The table below gives the formation energy and volume per atom of 8 crystals that contain zirconium, as calculated with MACE-MPA-0 in MACE 0.3.16. Whether all of these crystals can actually be made is not shown by such calculations, and some exist only on paper.

\begin{tabular}{lrr}
\hline
crystal & formation energy (eV/atom) & volume per atom (Å³) \\
\hline
Zr2AlC (P6\_3/mmc) & -0.69 & 17.26 \\
ZrHf3Se8 (Immm) & -1.18 & 26.65 \\
Zr2HfTiS8 (C2/m) & -1.45 & 22.97 \\
Zr2ZnPbO6 (P4/mmm) & -2.25 & 14.50 \\
Sr2ZrSnO6 (P4/mmm) & -2.85 & 14.32 \\
ZrSi3O8 (Fmm2) & -3.00 & 21.04 \\
ZrHfTi6O16 (Pmmm) & -3.26 & 11.25 \\
Zr3HfO8 (P4/mmm) & -3.50 & 11.30 \\
\hline
\end{tabular}

Where the formation energy is higher, the volume per atom is mostly larger too. An exception is seen with Zr2AlC and Zr2HfTiS8: Zr2AlC has the higher formation energy (−0.69 eV/atom against −1.45 eV/atom), yet its volume per atom (17.26 Å³) is smaller than that of Zr2HfTiS8 (22.97 Å³). The 5 crystals that contain oxygen have a mean volume per atom of 14.48 Å³, and the others one of 22.29 Å³.